Using VASP with PBE+U, net spin moment per atom and volume per atom were calculated for 11 crystals of three elements. The table gives the results. No calculation lies behind the mean atomic mass. It is fixed by the composition in the formula.

| crystal | net moment per atom (μB) | mean atomic mass (u) | volume per atom (Å³) |
|---|---|---|---|
| CrCdF5 (C2/c) | 0.000 | 37 | 14.72 |
| CdFe5O8 (I-4m2) | 0.286 | 37 | 11.83 |
| EuB4O7 (Pmn2_1) | 0.583 | 26 | 8.67 |
| KCo2O3 (R-3m) | 0.333 | 34 | 14.63 |
| CrAg4O4 (Cmcm) | 0.194 | 61 | 14.95 |
| Mn3Pd2O8 (R-3m) | 0.000 | 39 | 12.16 |
| GdFe4Ge2 (Pnnm) | 0.173 | 75 | 15.05 |
| Fe2ReO6 (P4_2/mnm) | 0.000 | 44 | 10.97 |
| Mn3CoO7 (R-3) | 0.545 | 31 | 11.20 |
| Rb3VO3 (P2_1/c) | 0.000 | 51 | 21.70 |
| Sr3Ni2O6 (R-3c) | 0.182 | 43 | 13.06 |

Of all entries, Rb3VO3 has the largest volume per atom (21.70 Å³) and EuB4O7 the smallest (8.67 Å³). Broadly, where the mean atomic mass is higher, the volume per atom is larger too. Not every pair fits. Fe2ReO6 has 44 u for the mean atomic mass and KCo2O3 has 34 u, but the volume per atom of Fe2ReO6 (10.97 Å³) is smaller than that of KCo2O3 (14.63 Å³).